# Table of minimum direct gap, elastic constant C11 and volume per atom for crystals of two elements

Below you will find 10 crystals of two elements, each with its minimum direct gap, elastic constant C11 and volume per atom as calculated in SIESTA with PW91.

```
crystal            minimum direct gap (eV)  C11 (GPa)  volume per atom (Å³)
CsF (rock salt)                      5.698       45.3                 27.75
SrI2 (fluorite)                      3.432       50.9                 43.63
Li3P (Fm-3m)                         3.048       66.5                 13.48
SrCl2 (fluorite)                     5.668       68.7                 29.12
Mg3P2 (P-3m1)                        1.685      112.6                 20.11
ZnO (zinc blende)                    0.838      136.1                 12.29
OsSi (P2_13)                         0.554      247.7                 13.89
HfO2 (I4_1/amd)                      4.570      353.5                 14.26
CrSi2 (P6_422)                       0.507      380.9                 12.02
BP (wurtzite)                        2.778      389.6                 12.04
```

The elastic constant C11 ranges from 45.3 GPa for CsF up to 389.6 GPa for BP. The elastic constant C11 and the volume per atom mostly move in opposite directions here, with a higher elastic constant C11 usually meaning a smaller volume per atom. Compare Mg3P2 with Li3P: the elastic constant C11 is 112.6 GPa for Mg3P2 and 66.5 GPa for Li3P, so Mg3P2 has the higher elastic constant C11. Even so, its volume per atom of 20.11 Å³ is larger than the 13.48 Å³ of Li3P.

The volumes from PW91 are usually a little larger than measured, which puts the densities a little too low.